## Computed band gaps for crystals of two elements

The 7 crystals of two elements in the table below were treated with MS0 in VASP, and their calculated band gaps are listed. The geometries were taken from earlier relaxations performed with HSE06. It should be borne in mind that the mean atomic mass is determined by the formula and not by the calculations.

```
crystal  structure  band gap (eV)  mean atomic mass (u)
TiSe2       Pca2_1          0.429                 68.60
HfSe2       Pca2_1          1.091                112.14
YS2           C2/m          2.587                 51.01
Ge3N4       P6_3/m          2.638                 39.13
GeS2         I-42d          3.283                 45.58
GeO2         I-42d          4.415                 34.88
SiO2         I-42d          6.369                 20.03
```

The largest band gap in the table is that of SiO2 (6.369 eV), and the smallest is that of TiSe2 (0.429 eV). In general, the mean atomic mass tends to be lower where the band gap is larger. This tendency is not without exceptions. HfSe2 has a larger band gap than TiSe2 (1.091 eV against 0.429 eV), yet its mean atomic mass is higher (112.14 u against 68.60 u).